**Crystals of two elements: Fermi velocity and mean nearest-neighbour distance**

For 11 crystals of two elements, we collect here the Fermi velocity and mean nearest-neighbour distance as obtained from PBE calculations carried out in Quantum ESPRESSO 7.5.

\begin{tabular}{lrrr}
\hline
crystal & structure & mean Fermi velocity (×10⁵ m/s) & mean nearest-neighbour distance (Å) \\
\hline
ScBr2 & fluorite & 1.15 & 2.9474 \\
NbAl2 & fluorite & 3.73 & 2.7055 \\
TaN & zinc blende & 3.85 & 2.0602 \\
MoP & I4\_1md & 3.91 & 2.4601 \\
TaAl & CsCl type & 4.46 & 2.7912 \\
NiTe & NiAs type & 4.63 & 2.6656 \\
TiAl3 & Cu3Au type & 5.05 & 2.8128 \\
RhTe & NiAs type & 5.42 & 2.7562 \\
Li2Ag & P6/mmm & 7.94 & 2.6644 \\
LiZn & Fd-3m & 9.96 & 2.6698 \\
ZnHg & R-3m & 13.23 & 2.8622 \\
\hline
\end{tabular}

The Fermi velocity does not follow the mean nearest-neighbour distance in any recognizable way across these crystals. The mean nearest-neighbour distance ranges from 2.0602 Å for TaN to 2.9474 Å for ScBr2. A similar mean nearest-neighbour distance does not guarantee a similar Fermi velocity. For NiTe and LiZn, the mean nearest-neighbour distances are 2.6656 Å and 2.6698 Å, while the Fermi velocities are 4.63 ×10⁵ m/s and 9.96 ×10⁵ m/s.